This table contains mean nearest-neighbour distance and density of 10 crystals that contain nickel, computed at the LDA level with GPAW. No calculation is involved in the mean atomic mass, which is fixed by the formula.

| crystal | mean nearest-neighbour distance (Å) | mean atomic mass (u) | density (g/cm³) |
|---|---|---|---|
| NiW (P4/mmm) | 2.6087 | 121 | 16.0 |
| Ni4PtGe3 (Pm) | 2.3346 | 81 | 10.8 |
| Ni2Pd (CdI2 type) | 2.4473 | 75 | 10.6 |
| Co2NiRh (Pmm2) | 2.4578 | 70 | 10.5 |
| NiCu2Sn (Pm) | 2.5482 | 76 | 9.9 |
| Al3NiRhRu (P4mm) | 2.5103 | 57 | 7.6 |
| Al2NiRu (Heusler) | 2.5095 | 53 | 7.3 |
| NiSbS (P2_13) | 2.3758 | 71 | 7.2 |
| Al2NiMo (Heusler) | 2.5662 | 52 | 6.7 |
| CoNiRuSi6 (Imm2) | 2.3068 | 43 | 5.4 |

NiW shows the largest mean nearest-neighbour distance of the table and CoNiRuSi6 the smallest. No consistent tendency links the density to the mean nearest-neighbour distance among the listed crystals.